## Calculated maximum shift of a host atom and outward shift of the neighbours for point defects in crystals that contain tungsten

This memo covers 13 point defects in crystals that contain tungsten. For each one the table gives the maximum shift of a host atom and outward shift of the neighbours, calculated with rev-vdW-DF2 in VASP 6.6.1.

| crystal | crystal structure | defect | max. shift of a host atom (Å) | mean outward shift of neighbours (Å) |
|---|---|---|---|---|
| WMoO6 | Pm | Mo vacancy, cell of 31 atoms | 1.494 | −0.30 |
| W3MoTe8 | P-6m2 | W-on-Te antisite (site 3 of 4), cell of 36 atoms | 0.277 | −0.28 |
| WTe2 | P6_3/mmc | W-on-Te antisite, −1.5% biaxial strain in the (0001) plane, cell of 24 atoms | 0.264 | −0.25 |
| WMoTeSe3 | P3m1 | W-on-Te antisite (next to 3 Mo), cell of 36 atoms | 0.142 | −0.14 |
| W3MoTe4Se4 | P3m1 | Se vacancy (site 1 of 4), cell of 35 atoms | 0.148 | −0.13 |
| WMo3Se8 | Pmm2 | W-on-Se antisite (site 4 of 4), cell of 24 atoms | 0.088 | −0.08 |
| W2TeSe3 | P3m1 | Se vacancy (site 1 of 3), cell of 23 atoms | 0.095 | −0.08 |
| TaNbW2Se8 | Pmm2 | Se vacancy (site 4 of 4), cell of 23 atoms | 0.084 | −0.07 |
| HfWS4 | P-6m2 | Hf vacancy, cell of 23 atoms | 1.417 | −0.04 |
| NbWSe4 | P-6m2 | W-on-Nb antisite, cell of 24 atoms | 0.081 | −0.04 |
| ZrWTe3Se | P3m1 | W vacancy, cell of 23 atoms | 0.114 | −0.03 |
| W2Mo2Te5Se3 | P3m1 | W-on-Mo antisite (site 1 of 2), cell of 36 atoms | 0.005 | 0.00 |
| NbWS4 | P-6m2 | Nb vacancy, cell of 23 atoms | 0.062 | 0.04 |

In general, a larger outward shift of the neighbours goes with a smaller maximum shift of a host atom in this set, with some exceptions. One exception is the Hf vacancy in HfWS4: its outward shift of the neighbours is larger than that of the W-on-Te antisite in WMoTeSe3 (−0.04 Å against −0.14 Å), yet its maximum shift of a host atom is larger (1.417 Å against 0.142 Å).

Crystals that contain niobium (3 of them) average −0.02 Å in outward shift of the neighbours, while the remaining ones average −0.13 Å. The Nb vacancy in NbWS4 has the largest outward shift of the neighbours in the table, at 0.04 Å, and the Mo vacancy in WMoO6 the smallest outward shift of the neighbours, at −0.30 Å.